The table below lists surface energy and band gap for 9 films with (11-20) faces that contain hydrogen. All values were calculated at the PBE level with VASP.

```
crystal	crystal structure	film	surface energy (J/m²)	band gap (eV)
Cs3HBr2(11-20)	P-6m2	4.9 Å	0.096	2.684
CsRbH2(11-20)	R-3m	8.8 Å	0.204	2.154
Sr2H3I(11-20)	P-3m1	10.6 Å	0.384	2.364
ScH2Cl(11-20)	P6/mmm	7.1 Å	0.405	1.156
Ca2HN(11-20)	P-3m1	3.5 Å	0.642	0.279
LaScH4(11-20)	R-3m	7.3 Å	0.712	0.000
CaGaGeH(11-20)	P3m1	10.4 Å	0.731	0.529
SrGa2H2(11-20)	P-3m1	6.7 Å	0.918	0.000
HfTiH4(11-20)	R-3m	6.6 Å	1.604	0.000
```

A larger band gap mostly goes with a lower surface energy in this set. Sr2H3I(11-20) and CsRbH2(11-20) do not follow this tendency. Sr2H3I(11-20) has the larger band gap (2.364 eV against 2.154 eV), but its surface energy (0.384 J/m²) is higher than that of CsRbH2(11-20) (0.204 J/m²).